For 15 crystals that contain antimony, the mean nearest-neighbour distance and formation energy were computed with rev-vdW-DF2. The program used was VASP. The table summarises the results. We should point out that the mean atomic mass is simply obtained from the formula and was not calculated.

```
crystal         structure  mean nearest-neighbour distance (Å)  formation energy (eV/atom)  mean atomic mass (u)
GeSnSb4Te8           C2/m                               3.0315                     -0.1472                 121.4
Al3Ga3Sb2N4          P3m1                               2.1553                     -0.7238                  49.1
GeSnSb4Te5S3           Cm                               2.7994                     -0.2035                 100.9
Sn4Sb3AsTe8S2          Cm                               2.9785                     -0.2365                 111.1
Sb4Te3S3               Cm                               2.8240                     -0.2132                  96.6
SiGeSb2               R3m                               2.6319                      0.2724                  86.1
Bi3SbTe4S2             Cm                               2.9586                     -0.2681                 132.3
In3SbTe6               Pm                               2.9631                     -0.2166                 123.2
B6SbN5              P-62m                               1.5427                     -0.3738                  21.4
Bi4Sb2Te3Se4S2        P-1                               2.8357                     -0.2772                 122.8
Ge2BiSb3Te8            Pm                               2.9840                     -0.1254                 124.3
GaSbTe2Se             R3m                               2.8664                     -0.2038                 105.1
Sn4SbAs3Te8S2          Cm                               2.8876                     -0.2012                 105.9
Al2B2SbN3            Pmm2                               1.6605                     -0.0167                  29.9
GaSb3Te2S4             Cm                               2.6214                     -0.3054                  81.8
```

Among these crystals, the mean nearest-neighbour distance is largest for GeSnSb4Te8 and smallest for B6SbN5, with values of 3.0315 Å and 1.5427 Å respectively. In most cases, a crystal whose mean atomic mass is higher also has a mean nearest-neighbour distance that is larger. The trend does not hold for Bi3SbTe4S2 and GeSnSb4Te8. Although the mean atomic mass of Bi3SbTe4S2 is higher (132.3 u compared with 121.4 u), its mean nearest-neighbour distance of 2.9586 Å is smaller than the 3.0315 Å of GeSnSb4Te8. One more exception can be observed. Here Bi4Sb2Te3Se4S2 shows a higher mean atomic mass than Sn4Sb3AsTe8S2, with 122.8 u against 111.1 u, while the mean nearest-neighbour distance of Bi4Sb2Te3Se4S2 (2.8357 Å) is smaller than that of Sn4Sb3AsTe8S2 (2.9785 Å).